# A survey of gap between filled and empty levels, outward shift of the neighbours and defect formation energy in point defects in crystals that contain selenium

Calculations with PBE+D3(BJ) in GPAW supplied the gap between filled and empty levels, outward shift of the neighbours and defect formation energy for the 11 point defects in crystals that contain selenium listed here.

| crystal | crystal structure | defect | gap between filled and empty levels (eV) | mean outward shift of neighbours (Å) | defect formation energy (eV) |
|---|---|---|---|---|---|
| HfSeS | P3m1 | Hf vacancy, cell of 26 atoms | 1.05 | 0.191 | 7.156 |
| HfSe2 | CdI2 type | Hf vacancy, +1.5% biaxial strain in the (0001) plane, cell of 26 atoms | 0.55 | 0.046 | 6.118 |
| TiSnSeS3 | P3m1 | Se-on-Ti antisite, cell of 24 atoms | 0.22 | 0.043 | 4.408 |
| Ga8TeSe7 | P3m1 | Se vacancy (site 1 of 7), cell of 47 atoms | 0.13 | -0.337 | 2.969 |
| Mo4Te2Se3S3 | Pm | Mo vacancy (site 1 of 4), cell of 23 atoms | 0.03 | 0.041 | 5.471 |
| Mo2Se3S | P3m1 | Se-on-Mo antisite (next to 6 Se), cell of 24 atoms | 0.00 | 0.095 | 5.269 |
| WSe2 | P6_3/mmc | W vacancy, −4.5% biaxial strain in the (0001) plane, cell of 23 atoms | 0.00 | -0.099 | 2.975 |
| W4TeSe7 | P3m1 | Te-on-W antisite (site 3 of 4), cell of 36 atoms | 0.00 | 0.249 | 4.177 |
| Bi4Sb2Te5Se | P3m1 | Te-on-Bi antisite (site 3 of 4), cell of 36 atoms | 0.00 | -0.020 | 1.306 |
| Ga2SeS | P6_3mc | Se-on-Ga antisite (next to 1 Ga and 3 Se), −1.5% biaxial strain in the (0001) plane, cell of 32 atoms | 0.00 | 0.241 | 2.374 |
| Ga3InTeSe3 | P3m1 | Te-on-Ga antisite (site 2 of 3), +2% biaxial strain in the (0001) plane, cell of 32 atoms | 0.00 | 0.275 | 2.215 |

In this table, the gap between filled and empty levels and the outward shift of the neighbours show no clear relation to each other. Of all the entries, the Te-on-Ga antisite in Ga3InTeSe3 shows the largest outward shift of the neighbours and the Se vacancy in Ga8TeSe7 the smallest: 0.275 Å against -0.337 Å.

Each defect is neutral, and its energy is calculated for atoms exchanged with the pure elements.